**Calculated elastic constant C12, Poisson's ratio and elastic constant C44 of crystals of three elements**

The values in the table are the elastic constant C12, Poisson's ratio and elastic constant C44 of 11 crystals of three elements, each calculated with WC in Quantum ESPRESSO 7.5.

| crystal | C12 (GPa) | Poisson's ratio | C44 (GPa) |
|---|---|---|---|
| ZrFe2Sn (Heusler) | 118 | 0.26 | 105.04 |
| VFeSb (half-Heusler) | 113 | 0.34 | 46.53 |
| CsAlO2 (Fd-3m) | 84 | 0.30 | 76.85 |
| RbAlO2 (Fd-3m) | 84 | 0.31 | 73.26 |
| SrSnO3 (cubic perovskite) | 81 | 0.25 | 82.34 |
| SrHfO3 (cubic perovskite) | 75 | 0.25 | 80.87 |
| KZnF3 (cubic perovskite) | 51 | 0.30 | 32.63 |
| Sc3SnC (Pm-3m) | 43 | 0.18 | 79.69 |
| Sc3PbC (Pm-3m) | 43 | 0.19 | 75.89 |
| KMgF3 (cubic perovskite) | 38 | 0.23 | 44.70 |
| NaLiCl2 (P4/mmm) | 22 | 0.25 | 15.08 |

The highest Poisson's ratio belonged to VFeSb (0.34), the lowest to Sc3SnC (0.18). Where the elastic constant C12 was higher, the Poisson's ratio was usually higher too. A counterexample came from ZrFe2Sn and RbAlO2: with 118 GPa the elastic constant C12 of ZrFe2Sn was higher than the 84 GPa of RbAlO2, but its Poisson's ratio of 0.26 was lower than 0.31.